**Crystals with the cubic perovskite structure that contain oxygen compared by band gap and volume per atom**

This table covers 10 crystals with the cubic perovskite structure that contain oxygen. It shows band gap and volume per atom. Each value is an RPBE result from SIESTA.

| crystal | band gap (eV) | volume per atom (Å³) |
|---|---|---|
| PbZrO3 | 2.3 | 15.0 |
| BaSnO3 | 0.0 | 15.3 |
| BaNbO3 | 0.0 | 14.4 |
| BaMoO3 | 0.0 | 13.7 |
| BaTiO3 | 1.7 | 13.3 |
| BaIrO3 | 0.0 | 13.8 |
| YAlO3 | 2.9 | 10.4 |
| CaRuO3 | 0.0 | 12.4 |
| AlInO3 | 0.0 | 10.5 |
| CaZrO3 | 3.2 | 14.5 |

Compare band gap with volume per atom. No clear pattern emerges in this table. BaSnO3 has the largest volume per atom in the table, at 15.3 Å³. YAlO3 has the smallest volume per atom, at 10.4 Å³.